Calculated work function and density of states near the Fermi level of films that contain titanium

The following table gives calculated values of the work function and density of states near the Fermi level for 14 films that contain titanium. All calculations were carried out with LDA in SIESTA. All structures used here had first been relaxed with PBEsol.

```
crystal          crystal structure                     film  work function (eV)  DOS within 0.2 eV of the Fermi level (states/eV per atom)
HfTiSi4(001)                  C2/m                   19.2 Å               4.723                                                      0.283
ZrTi2CN2(11-20)               P3m1                    7.7 Å               3.114                                                      0.373
Ti2VC3(001)                   Immm                    9.0 Å               3.494                                                      0.453
Ti2NbN3(110)                I4/mmm                    6.4 Å               3.086                                                      0.463
TiAl2(010)                    Cmmm                   12.1 Å               4.158                                                      0.472
HfTiSi2Ge2(100)                 C2                    4.3 Å               4.365                                                      0.615
TiSb2(101)                  I4/mcm                   10.8 Å               4.320                                                      0.629
TiMoN2(11-20)                P-6m2                    4.3 Å               3.864                                                      0.671
TiTaC2(10-10)                 R-3m                    4.5 Å               4.189                                                      0.718
TiCoSi(010)                   Pnma                    5.5 Å               4.449                                                      0.769
Ti2SiC(100)                   Imm2                    8.8 Å               4.092                                                      0.910
TiNbGe2(100)                  Cmmm                    7.2 Å               4.048                                                      0.946
Ti8CN3(100)                   Cmmm                    7.0 Å               2.933                                                      0.994
Ti2Co3Pt15(111)                  –  11 Å, Ti at the surface               5.420                                                      1.478
```

The density of states near the Fermi level ranged from 0.283 states/eV per atom for HfTiSi4(001) to 1.478 states/eV per atom for Ti2Co3Pt15(111). The work function and the density of states near the Fermi level did not show any clear connection here.